GPAW calculations with HSE06@PBE gave the band gaps of the 11 crystals of space group P3m1 that contain bromine tabulated below. Before these calculations, each structure was relaxed with PBE+D3(BJ). The formula, not the calculation, gives the mean atomic mass.

```
crystal,mean atomic mass (u),band gap (eV)
ZrAsBr,82.0,2.018
Sn2I3Br,116.3,2.277
Pb2I3Br,145.8,2.840
CdIBr,106.4,2.983
Mg2IBr3,69.2,3.967
ZnCd3Br2Cl6,64.6,3.984
Cd2BrCl3,68.5,3.997
ZnCdBrCl3,60.7,4.286
Zn3CdBr2Cl6,56.8,4.301
Ca2I3Br,90.1,4.848
Ca2BrCl3,44.4,6.531
```

The band gap ranges from 2.018 eV for ZrAsBr to 6.531 eV for Ca2BrCl3. Crystals with a higher mean atomic mass mostly have a smaller band gap. Ca2I3Br and ZnCd3Br2Cl6 run against the tendency. Ca2I3Br has the higher mean atomic mass, 90.1 u against 64.6 u, yet the larger band gap, 4.848 eV against 3.984 eV. The same reversal holds for Pb2I3Br relative to ZrAsBr: a higher mean atomic mass (145.8 u against 82.0 u) together with a larger band gap (2.840 eV against 2.018 eV). The band gap averages 4.620 eV among the 5 crystals that contain chlorine and 3.155 eV among the others.